# Distance to the site's neighbours and change in volume per atom across point defects in crystals that contain arsenic, as calculated

The distance to the site's neighbours and change in volume per atom shown for these 11 point defects in crystals that contain arsenic are calculated values, obtained with r2SCAN in the unnamed plane-wave code.

| crystal | crystal structure | defect | mean distance to neighbours (Å) | change in volume (%) |
|---|---|---|---|---|
| GaInAs2 | P3m1 | Sn-doped, cell of 32 atoms | 2.6397 | 0.78 |
| Ga3As2P | I-4m2 | Ge-doped, cell of 30 atoms | 2.4093 | 0.13 |
| Al5GaAs2P4 | P3m1 | 20% Zn | 2.4367 | -0.53 |
| Al2AsP | P3m1 | Zn-doped, cell of 48 atoms | 2.4274 | -0.14 |
| CuAsS | Pnma | Pb-doped, cell of 48 atoms | 2.7039 | 1.24 |
| Ta4As3P | C2 | Ge-doped, cell of 32 atoms | 2.6143 | 0.13 |
| Al7As5P2 | R3m | Sn-doped, cell of 56 atoms | 2.6108 | 0.71 |
| SnAs | rock salt | 12.5% Sb | 2.9594 | 2.78 |
| AlIn6As7 | Cm | Ti-doped, cell of 28 atoms | 2.5244 | -0.69 |
| OsAs2 | Pnnm | C-doped, cell of 24 atoms | 2.3331 | -1.51 |
| TaAs | I4_1md | Hf-doped, cell of 36 atoms | 2.6523 | 0.59 |

Across the table, changes in volume per atom run from -1.51 % for C-doped OsAs2 to 2.78 % for SnAs with 12.5% Sb. Sorting the table by distance to the site's neighbours reveals a broad trend: crystals with a larger distance to the site's neighbours mostly have a larger change in volume per atom too. The rule does not hold for every pair. Ti-doped AlIn6As7 has a larger distance to the site's neighbours than Ge-doped Ga3As2P (2.5244 Å against 2.4093 Å), yet a smaller change in volume per atom (-0.69 % against 0.13 %).